Single layers and their band gap, ionisation energy and electron affinity

So what's in the table: 11 single layers, with band gap, ionisation energy and electron affinity for each, worked out using HSEsol in VASP 6.6.1. All structures had already been relaxed with PBEsol before these calculations.

\begin{tabular}{lrrr}
\hline
crystal & band gap (eV) & ionisation energy (eV) & electron affinity (eV) \\
\hline
MgAl2H8 & 5.8 & 8.65 & 2.9 \\
GaCl3 & 5.5 & 8.93 & 3.5 \\
ZnHgBr4 & 3.1 & 7.58 & 4.5 \\
InS & 2.9 & 7.01 & 4.2 \\
SiS2 & 2.7 & 6.23 & 3.5 \\
W2MoS6 & 2.4 & 6.23 & 3.8 \\
InTe & 2.4 & 5.97 & 3.6 \\
InF & 2.4 & 5.19 & 2.8 \\
Hf4Se3S5 & 1.3 & 6.40 & 5.1 \\
Sc2PbTe4 & 1.3 & 5.72 & 4.4 \\
TiS3 & 1.1 & 5.85 & 4.8 \\
\hline
\end{tabular}

The largest band gap in the table belongs to MgAl2H8, at 5.8 eV, and the smallest to TiS3, at 1.1 eV. Roughly speaking, crystals with a higher ionisation energy tend to have a larger band gap too. One exception is Hf4Se3S5 against InTe: Hf4Se3S5 has the higher ionisation energy (6.40 eV versus 5.97 eV), but its band gap is smaller, 1.3 eV versus 2.4 eV.